Using SIESTA at the PBEsol level, we computed the electron affinity and band gap of 12 films that contain arsenic. The table collects these results. Before the calculations, all structures were relaxed with a different method, PBE.

```
crystal            crystal structure                    film  electron affinity (eV)  band gap (eV)
AlIn2Sb2As(11-20)               P3m1                   6.7 Å                   4.458            0.3
BeGeAs2(11-20)                   R3m                   7.7 Å                   4.698            0.3
CdPb2As2(100)                 Cmc2_1                   9.0 Å                   3.885            0.4
GaInAsP(11-20)                   R3m                   6.2 Å                   4.550            0.5
Al4Ga2Sb3As3(100)                  –  8 Å, Sb at the surface                   3.962            0.6
GaInSbAs(11-20)                 P3m1                   6.6 Å                   4.216            0.8
GaAlAs2(11-20)                  P3m1                   6.1 Å                   4.423            0.9
GaAs(110)                zinc blende                   8.1 Å                   3.817            1.1
Al2GaAs3(100)                      –  8 Å, As at the surface                   4.051            1.1
Al2In3As4P(11-20)                R3m                   8.4 Å                   3.842            1.2
CdHgAsI(11-20)                   R3m                   9.2 Å                   3.993            1.3
HgAs2O6(11-20)                 P-31m                   9.9 Å                   5.232            1.8
```

In this table the electron affinity and the band gap show no clear relation to each other. Compare CdPb2As2(100) and Al2In3As4P(11-20). The electron affinity hardly differs (3.885 eV against 3.842 eV), while the band gap differs clearly (0.4 eV against 1.2 eV). No crystal in the table exceeds HgAs2O6(11-20) in electron affinity (5.232 eV), and none falls below GaAs(110) (3.817 eV).